### Calculated band gaps of crystals that contain cadmium

Using VASP 6.6.1 at the PBE+D3(BJ) level, we calculated the band gaps of 11 crystals that contain cadmium. The results are tabulated below. The crystal structures were relaxed beforehand with PBE. The calculations do not produce the mean atomic mass, which is determined by the formula of each crystal. As is usual for PBE+D3(BJ), the band gaps here are likely to be smaller than those measured.

| crystal | structure | mean atomic mass (u) | band gap (eV) |
|---|---|---|---|
| Be4CdTe4S | Imm2 | 69.09 | 2.1 |
| Mg4CdTe4S | Imm2 | 75.21 | 1.6 |
| CdZnS2 | R3m | 60.48 | 1.3 |
| Cd5Pb3Te8 | Cm | 137.78 | 1.0 |
| ZnCd2PbSe4 | P3m1 | 101.66 | 0.9 |
| Zn4CdTe4S | Imm2 | 91.64 | 0.9 |
| CdTe | zinc blende | 120.00 | 0.6 |
| BaCdSeO | Pm | 86.18 | 0.4 |
| Cd2TeSe | P3m1 | 107.85 | 0.2 |
| CdHgAsI | R3m | 128.71 | 0.0 |
| Cd3CuO4 | C2/m | 58.10 | 0.0 |

The mean band gap is 1.5 eV among the 4 crystals that contain sulfur and 0.4 eV among the rest. No clear trend links the mean atomic mass to the band gap across this set.